Each row gives the Debye temperature, formation energy and mean nearest-neighbour distance of one of 12 crystals of space group P2, as calculated with MACE-MPA-0 in MACE.

```
crystal       elastic Debye temperature (K)  formation energy (eV/atom)  mean nearest-neighbour distance (Å)
TiSiO4                               374.19                     -3.0584                                1.684
SnSiO4                               297.23                     -2.2176                                1.727
Si3SnO8                              861.28                     -2.4085                                1.798
HfTi2SnO8                            423.87                     -2.9518                                1.966
LuScTaNbO8                           425.75                     -3.3279                                1.975
ZrHfCo3NiSi4                         493.76                     -0.7851                                2.370
Co4NiCu3                             451.88                      0.1067                                2.472
Hf3SnS8                              280.38                     -1.1279                                2.503
TiNbMoSi6                            713.86                     -0.5434                                2.547
Co2NiCu3Ir2                          366.21                      0.1113                                2.556
ZrHfMoSi6                            523.73                     -0.4375                                2.585
Hf3SnSe8                             189.39                     -0.9260                                2.610
```

The tendency is clear but not strict: a larger mean nearest-neighbour distance usually means a higher formation energy. Hf3SnSe8 and Co4NiCu3 do not fit. The mean nearest-neighbour distance is larger for Hf3SnSe8 (2.610 Å against 2.472 Å), while the formation energy of Hf3SnSe8 is lower (-0.9260 eV/atom against 0.1067 eV/atom). The largest mean nearest-neighbour distance in the table belongs to Hf3SnSe8 (2.610 Å), the smallest to TiSiO4 (1.684 Å).